Table of distance to the site's neighbours and maximum gap near the Fermi level: cadmium-doped crystals

This page collects calculated values of distance to the site's neighbours and maximum gap near the Fermi level for 11 cadmium-doped crystals. All calculations were carried out in VASP 6.6.1 with PBEsol.

```
crystal      crystal structure                                                                 defect  mean distance to neighbours (Å)  max. gap near the Fermi level (eV)
Ga2InN3                   P3m1                                             Cd-doped, cell of 36 atoms                           2.1792                                0.41
AlBiO3                     R3c                                             Cd-doped, cell of 40 atoms                           2.2226                                2.54
InAlN2                    P3m1                                             Cd-doped, cell of 36 atoms                           2.2516                                0.96
AlGa3P4                    R3m                                             Cd-doped, cell of 32 atoms                           2.4857                                1.26
Al2InP3                   P3m1   Cd-doped, −2.4% biaxial strain in the (0001) plane, cell of 24 atoms                           2.4874                                0.80
AlP                zinc blende                                             Cd-doped, cell of 32 atoms                           2.5093                                1.39
Na2SO4                    Fddd                                             Cd-doped, cell of 28 atoms                           2.5998                                2.70
NaHO                      Pbcm                                             Cd-doped, cell of 24 atoms                           2.6148                                2.15
Al4SbAs3                    Cm  Cd-doped, +1.2% biaxial strain in the (10-10) plane, cell of 32 atoms                           2.6183                                0.56
Al2Ga2SbAs3               Fmm2                                             Cd-doped, cell of 32 atoms                           2.6228                                0.45
MgZnSe2                   P3m1                                             Cd-doped, cell of 36 atoms                           2.6377                                1.54
```

Comparing the maximum gap near the Fermi level with the distance to the site's neighbours across the table reveals no consistent pattern. The largest distance to the site's neighbours in the table belongs to Cd-doped MgZnSe2 (2.6377 Å), and the smallest to Cd-doped Ga2InN3 (2.1792 Å).